Results for crystals of space group Imma: minimum direct gap, effective electron mass and effective hole mass

For 8 crystals of space group Imma I calculated the minimum direct gap, effective electron mass and effective hole mass with PBEsol, using CP2K, and the following table sets out the results. The crystal structures had been relaxed beforehand with a different method, r2SCAN. The mean atomic mass in the table is not a result of the calculations. It follows directly from the formula.

| crystal | minimum direct gap (eV) | electron mass (mₑ) | hole mass (mₑ) | mean atomic mass (u) |
|---|---|---|---|---|
| YAlO3 | 4.321 | 0.74 | 0.968 | 32.8 |
| ScAlO3 | 3.449 | 1.53 | 1.227 | 24.0 |
| LiWSbO6 | 3.072 | 0.96 | 2.616 | 45.4 |
| BaHfTi2O7 | 2.547 | 0.81 | 0.716 | 47.6 |
| BaZrTi2O7 | 2.378 | 0.77 | 0.727 | 39.7 |
| Si2SnN4 | 1.782 | 0.37 | 0.659 | 33.0 |
| LiWBiO6 | 1.695 | 0.79 | 3.249 | 55.1 |
| BaTi2SnO7 | 1.127 | 0.41 | 0.585 | 42.2 |

On the whole, crystals with a larger effective hole mass also have a larger effective electron mass, though the rule is not strict. I would point to YAlO3 and BaHfTi2O7 as a case that goes against this. Although YAlO3 has the larger effective hole mass (0.968 mₑ, compared with 0.716 mₑ), its effective electron mass (0.74 mₑ) is smaller than that of BaHfTi2O7 (0.81 mₑ). Likewise, LiWBiO6 has a larger effective hole mass than ScAlO3, at 3.249 mₑ compared with 1.227 mₑ, while its effective electron mass, 0.79 mₑ, is smaller than that of ScAlO3, which is 1.53 mₑ. The effective hole mass ranges from 0.585 mₑ for BaTi2SnO7 up to 3.249 mₑ for LiWBiO6.